The table below gives calculated density, formation energy, maximum zone-centre phonon frequency without LO shift and band gap for 9 crystals of space group R3m that contain selenium, obtained with PBEsol as implemented in VASP. With PBEsol, calculated band gaps generally fall below the measured ones.

| crystal | density (g/cm³) | formation energy (eV/atom) | max. phonon at Γ, no LO shift (cm⁻¹) | band gap (eV) |
|---|---|---|---|---|
| Mg3CdSe3S | 3.7 | -1.09 | 315.08 | 2.01 |
| LiCoSeO | 5.4 | -0.98 | 399.74 | 0.52 |
| MgZn4SeS4 | 4.0 | -0.89 | 387.43 | 1.62 |
| Cd5TeSeS3 | 5.3 | -0.53 | 286.70 | 0.00 |
| ZnCd3Te3Se | 5.8 | -0.41 | 191.22 | 0.36 |
| GeSn3Se4 | 6.0 | -0.38 | 147.46 | 0.00 |
| TlBiTeSe | 8.2 | -0.34 | 124.85 | 0.18 |
| Hg5Te2Se2S | 7.9 | -0.15 | 239.17 | 0.00 |
| CuSeCN | 3.6 | 0.29 | 2179.25 | 1.82 |

Sorting the table by band gap shows that the density is mostly lower where the band gap is larger, though not in every case. ZnCd3Te3Se and Cd5TeSeS3 go against this tendency. The band gap of ZnCd3Te3Se is larger (0.36 eV compared with 0.00 eV), but its density, at 5.8 g/cm³, is higher than the 5.3 g/cm³ of Cd5TeSeS3. TlBiTeSe and GeSn3Se4 also run against the trend. At 0.18 eV, the band gap of TlBiTeSe is larger than that of GeSn3Se4, which is 0.00 eV. Even so, TlBiTeSe has the higher density: 8.2 g/cm³, compared with 6.0 g/cm³ for GeSn3Se4. The mean band gap is 0.14 eV for the 4 crystals that contain tellurium and 1.19 eV for those that do not.